The table gives calculated values of the birefringence and refractive index for 8 crystals that contain sulfur. The calculations were done in the unnamed plane-wave code with r2SCAN+D3(BJ). The crystal structures used here had been relaxed beforehand with a different method, r2SCAN.

| crystal | structure | birefringence, extraordinary less ordinary index | long-wavelength refractive index |
|---|---|---|---|
| K3SbS4 | I-43m | 0.00 | 1.92 |
| KNa2SbS4 | I-42m | -0.01 | 2.01 |
| Na3SbS4 | I-43m | 0.00 | 2.09 |
| ZnS | R3m | 0.02 | 2.32 |
| Y2CdS4 | spinel | 0.00 | 2.35 |
| Lu2S3 | R-3c | -0.02 | 2.41 |
| Ga2TeS2 | I4_1md | -0.08 | 2.41 |
| Zn2BeSe2S | P3m1 | 0.01 | 2.42 |

The highest birefringence is found for ZnS and the lowest for Ga2TeS2, with values of 0.02 and -0.08. No clear tendency links the birefringence to the refractive index in these results.